# Minimum direct gap, volume per atom and minimum optical phonon frequency of crystals of space group R-3m

We calculated the minimum direct gap, volume per atom and minimum optical phonon frequency of 18 crystals of space group R-3m with LDA, running the calculations in CP2K 2026.2. The table gathers the results. Unlike the other values, the mean atomic mass is simply worked out from the formula of each crystal.

```json
[
  {"crystal": "B", "minimum direct gap (eV)": 1.784, "mean atomic mass (u)": 10.81, "volume per atom (Å³)": 7.0, "min. optical phonon at Γ (cm⁻¹)": 498.38},
  {"crystal": "KScO2", "minimum direct gap (eV)": 3.944, "mean atomic mass (u)": 29.01, "volume per atom (Å³)": 12.9, "min. optical phonon at Γ (cm⁻¹)": 135.50},
  {"crystal": "ZnSiN2", "minimum direct gap (eV)": 2.848, "mean atomic mass (u)": 30.37, "volume per atom (Å³)": 8.4, "min. optical phonon at Γ (cm⁻¹)": 85.16},
  {"crystal": "ZnGeN2", "minimum direct gap (eV)": 1.139, "mean atomic mass (u)": 41.51, "volume per atom (Å³)": 9.2, "min. optical phonon at Γ (cm⁻¹)": 84.15},
  {"crystal": "Ca6As3P", "minimum direct gap (eV)": 0.745, "mean atomic mass (u)": 49.62, "volume per atom (Å³)": 30.2, "min. optical phonon at Γ (cm⁻¹)": 30.36},
  {"crystal": "GaP", "minimum direct gap (eV)": 1.092, "mean atomic mass (u)": 50.35, "volume per atom (Å³)": 19.8, "min. optical phonon at Γ (cm⁻¹)": 74.09},
  {"crystal": "GaS", "minimum direct gap (eV)": 1.403, "mean atomic mass (u)": 50.89, "volume per atom (Å³)": 20.7, "min. optical phonon at Γ (cm⁻¹)": 74.94},
  {"crystal": "GaAgO2", "minimum direct gap (eV)": 1.880, "mean atomic mass (u)": 52.40, "volume per atom (Å³)": 11.7, "min. optical phonon at Γ (cm⁻¹)": 84.02},
  {"crystal": "GaInN2", "minimum direct gap (eV)": 0.457, "mean atomic mass (u)": 53.14, "volume per atom (Å³)": 10.8, "min. optical phonon at Γ (cm⁻¹)": 129.17},
  {"crystal": "In2S3", "minimum direct gap (eV)": 0.734, "mean atomic mass (u)": 65.16, "volume per atom (Å³)": 21.2, "min. optical phonon at Γ (cm⁻¹)": -84.69},
  {"crystal": "Sc2Se3", "minimum direct gap (eV)": 1.664, "mean atomic mass (u)": 65.37, "volume per atom (Å³)": 22.6, "min. optical phonon at Γ (cm⁻¹)": 69.09},
  {"crystal": "LaAgO2", "minimum direct gap (eV)": 2.904, "mean atomic mass (u)": 69.69, "volume per atom (Å³)": 18.7, "min. optical phonon at Γ (cm⁻¹)": 87.22},
  {"crystal": "RbLaS2", "minimum direct gap (eV)": 2.449, "mean atomic mass (u)": 72.12, "volume per atom (Å³)": 28.9, "min. optical phonon at Γ (cm⁻¹)": 75.82},
  {"crystal": "Ca2SbI", "minimum direct gap (eV)": 1.429, "mean atomic mass (u)": 82.20, "volume per atom (Å³)": 32.1, "min. optical phonon at Γ (cm⁻¹)": 57.40},
  {"crystal": "As2Te2S", "minimum direct gap (eV)": 0.589, "mean atomic mass (u)": 87.42, "volume per atom (Å³)": 24.5, "min. optical phonon at Γ (cm⁻¹)": 54.52},
  {"crystal": "InTlS2", "minimum direct gap (eV)": 0.913, "mean atomic mass (u)": 95.83, "volume per atom (Å³)": 22.9, "min. optical phonon at Γ (cm⁻¹)": 48.87},
  {"crystal": "CsLaTe2", "minimum direct gap (eV)": 1.807, "mean atomic mass (u)": 131.75, "volume per atom (Å³)": 40.7, "min. optical phonon at Γ (cm⁻¹)": 56.90},
  {"crystal": "Pb2TeSe", "minimum direct gap (eV)": 0.293, "mean atomic mass (u)": 155.24, "volume per atom (Å³)": 29.5, "min. optical phonon at Γ (cm⁻¹)": 30.03}
]
```

Of all the crystals listed, B has the highest minimum optical phonon frequency and In2S3 the lowest minimum optical phonon frequency, with 498.38 cm⁻¹ and -84.69 cm⁻¹. As a rough rule, crystals with a higher minimum optical phonon frequency tend to have a smaller volume per atom. Not every pair follows this rule. Ca2SbI has a higher minimum optical phonon frequency than In2S3 (57.40 cm⁻¹ against -84.69 cm⁻¹), yet its volume per atom is larger: 32.1 Å³ against 21.2 Å³. Judging by minimum optical phonon frequency alone, you might expect the trend to hold for KScO2 and ZnSiN2, since KScO2 has the higher minimum optical phonon frequency (135.50 cm⁻¹ against 85.16 cm⁻¹). It does not hold here either: the volume per atom of KScO2, 12.9 Å³, is larger than the 8.4 Å³ found for ZnSiN2.

In the table of phonon frequencies, a negative value stands for an imaginary frequency. An imaginary frequency means that the structure is not stable in this form.